Using VASP at the r2SCAN level, we calculated the density, mean nearest-neighbour distance and formation energy of 6 crystals of space group R-3m. The table summarizes the results.

| crystal | density (g/cm³) | mean nearest-neighbour distance (Å) | formation energy (eV/atom) |
|---|---|---|---|
| TaW6Mo | 17.75 | 2.75 | −0.060 |
| Nb2VB6 | 6.31 | 1.96 | −0.731 |
| Sn2TeS | 5.88 | 2.99 | −0.318 |
| In6O | 5.46 | 2.38 | −0.248 |
| Li3Fe3NiO8 | 4.41 | 1.98 | −1.718 |
| BaSr4 | 2.77 | 4.31 | 0.011 |

In most cases, the formation energy is higher where the mean nearest-neighbour distance is larger. Compared with TaW6Mo, Sn2TeS has a larger mean nearest-neighbour distance, 2.99 Å against 2.75 Å, and nevertheless a lower formation energy, −0.318 eV/atom against −0.060 eV/atom. At the extremes of mean nearest-neighbour distance lie BaSr4, with 4.31 Å, and Nb2VB6, with 1.96 Å.